Computed density and Fermi velocity of selected crystals of space group R-3m

In the table, calculated values of the density and Fermi velocity are given for 8 crystals of space group R-3m. The calculations were performed with VASP at the PBEsol level.

```json
[
  {"crystal": "LaNi2Si", "density (g/cm³)": 6.98, "mean Fermi velocity (×10⁵ m/s)": 4.226},
  {"crystal": "ZnCdTe2", "density (g/cm³)": 7.24, "mean Fermi velocity (×10⁵ m/s)": 5.818},
  {"crystal": "Ga2SbCl", "density (g/cm³)": 5.12, "mean Fermi velocity (×10⁵ m/s)": 5.564},
  {"crystal": "MnCoS2", "density (g/cm³)": 5.48, "mean Fermi velocity (×10⁵ m/s)": 3.215},
  {"crystal": "EuCd", "density (g/cm³)": 7.37, "mean Fermi velocity (×10⁵ m/s)": 2.436},
  {"crystal": "LiIn", "density (g/cm³)": 4.88, "mean Fermi velocity (×10⁵ m/s)": 9.096},
  {"crystal": "ZrTiN2", "density (g/cm³)": 6.56, "mean Fermi velocity (×10⁵ m/s)": 6.879},
  {"crystal": "Ag2TeSe", "density (g/cm³)": 8.12, "mean Fermi velocity (×10⁵ m/s)": 8.025}
]
```

The extremes of the Fermi velocity are given by LiIn with 9.096 ×10⁵ m/s at the upper end and by EuCd with 2.436 ×10⁵ m/s at the lower end. The density and the Fermi velocity appear to be unrelated within this set.